The table below lists maximum zone-centre phonon frequency without LO shift and entropy at 298 K for 9 crystals of space group Pa-3, all calculated with PBEsol in VASP.

| crystal | max. phonon at Γ, no LO shift (cm⁻¹) | entropy at 298 K (J/(K·mol of atoms)) |
|---|---|---|
| CuSe2 | 247 | 39 |
| OsTe2 | 208 | 33 |
| NiSe2 | 222 | 34 |
| PdAs2 | 259 | 31 |
| PtSb2 | 195 | 37 |
| CoSe2 | 266 | 30 |
| SnO2 | 630 | 19 |
| SiP2 | 475 | 19 |
| GeO2 | 685 | 14 |

- For maximum zone-centre phonon frequency without LO shift, the range runs from 195 cm⁻¹ for PtSb2 up to 685 cm⁻¹ for GeO2.
- In most cases a higher maximum zone-centre phonon frequency without LO shift goes along with a lower entropy at 298 K.
- CuSe2 goes against this: its maximum zone-centre phonon frequency without LO shift is higher than that of OsTe2 (247 cm⁻¹ against 208 cm⁻¹), yet its entropy at 298 K is higher (39 J/(K·mol of atoms) against 33 J/(K·mol of atoms)).
- If we split the table, the 3 crystals that contain selenium come to 245 cm⁻¹ on average for maximum zone-centre phonon frequency without LO shift, and the remaining ones to 409 cm⁻¹.